Distance to the site's neighbours and change in volume per atom of point defects in crystals that contain nitrogen

For each of 11 point defects in crystals that contain nitrogen the table gives distance to the site's neighbours and change in volume per atom from PBEsol calculations run in Quantum ESPRESSO 7.5.

| crystal | crystal structure | defect | mean distance to neighbours (Å) | change in volume (%) |
|---|---|---|---|---|
| GaN | Cmc2_1 | 6.25% C, −1.5% biaxial strain in the (11-20) plane | 1.9366 | 0.5 |
| YScN2 | P4/mmm | S-doped, cell of 32 atoms | 2.5134 | 2.7 |
| Zr3Hf2TiN6 | P3m1 | 16.7% O | 2.3087 | 0.1 |
| Sc2InN3 | I4/mmm | Zr-doped, cell of 30 atoms | 2.2419 | 0.4 |
| Y2Sc5N7 | R-3m | 4.76% O | 2.3491 | −0.3 |
| Ge3N4 | I-43d | Se-doped, cell of 28 atoms | 2.3385 | 6.5 |
| NbMoN2 | Pmm2 | 25% C | 2.1926 | 0.9 |
| HfTi2CN2 | Immm | 10% Bi | 2.3483 | 4.5 |
| Zr2N | rutile | 25% Nb | 2.1622 | −4.2 |
| B4AsN3 | Pmm2 | 6.25% Ge | 1.8804 | 4.6 |
| AlGa3P2N2 | P3m1 | 25% S | 2.3686 | 7.6 |

- The change in volume per atom is largest for AlGa3P2N2 with 25% S (7.6 %) and smallest for Zr2N with 25% Nb (−4.2 %).
- A plot of change in volume per atom against distance to the site's neighbours for these crystals would show scatter rather than a trend.
- For Y2Sc5N7 with 4.76% O, the distance to the site's neighbours is 2.3491 Å and the change in volume per atom is −0.3 %. For Se-doped Ge3N4, they are 2.3385 Å and 6.5 %. The distances to the site's neighbours nearly agree, while the changes in volume per atom do not.